This table contains 13 crystals of four elements and their elastic constant C33, longitudinal speed of sound, elastic constant C11 and bulk modulus, each calculated with PET-MAD-S 1.6+D3(BJ) in UPET.

```
crystal             C33 (GPa)  longitudinal speed of sound (km/s)  C11 (GPa)  bulk modulus (GPa)
ScGaInN3 (P3m1)         436.5                                 7.3      403.1               224.0
CaAlPO (P6_3mc)         128.1                                 7.4      160.6                85.1
CaAlAsO (P6_3mc)        120.9                                 6.2      148.3                76.3
BaZnPF (P4/nmm)          84.0                                 4.5      117.3                59.4
AlTlAsP (P3m1)          134.4                                 4.3      105.0                65.0
In4SbAsP2 (P-4m2)        80.1                                 4.2       97.5                58.2
ZnInAsSe (R3m)          106.2                                 4.1       95.7                57.6
Zn2Hg2SeS3 (R3m)        114.4                                 3.7       89.0                62.6
Zn2Cd3Se2S3 (R3m)       109.0                                 4.2       88.8                60.7
Cd3Hg2SeS4 (I-4m2)       66.8                                 3.5       81.4                58.3
Cd4Hg2TeS5 (P3m1)        84.6                                 3.5       80.4                56.4
GaInAg2S4 (I-4)          67.5                                 4.1       77.1                61.7
GaInAg2Se4 (I-4)         60.4                                 3.5       66.2                53.1
```

- Crystals with a higher bulk modulus tend to have a higher elastic constant C33.
- GaInAg2S4 and ZnInAsSe run against this tendency: GaInAg2S4 has the higher bulk modulus (61.7 GPa against 57.6 GPa), yet its elastic constant C33 is lower (67.5 GPa against 106.2 GPa).
- One more deviation occurs between Cd3Hg2SeS4 and Cd4Hg2TeS5. Despite the higher bulk modulus of Cd3Hg2SeS4 (58.3 GPa, compared with 56.4 GPa for Cd4Hg2TeS5), its elastic constant C33 is lower: 66.8 GPa against 84.6 GPa.
- Averaged over the 3 crystals that contain gallium, the elastic constant C33 is 188.1 GPa, against 102.8 GPa for the rest.

The results do not indicate which of these crystals can actually be made. Some of them have so far only been proposed on paper.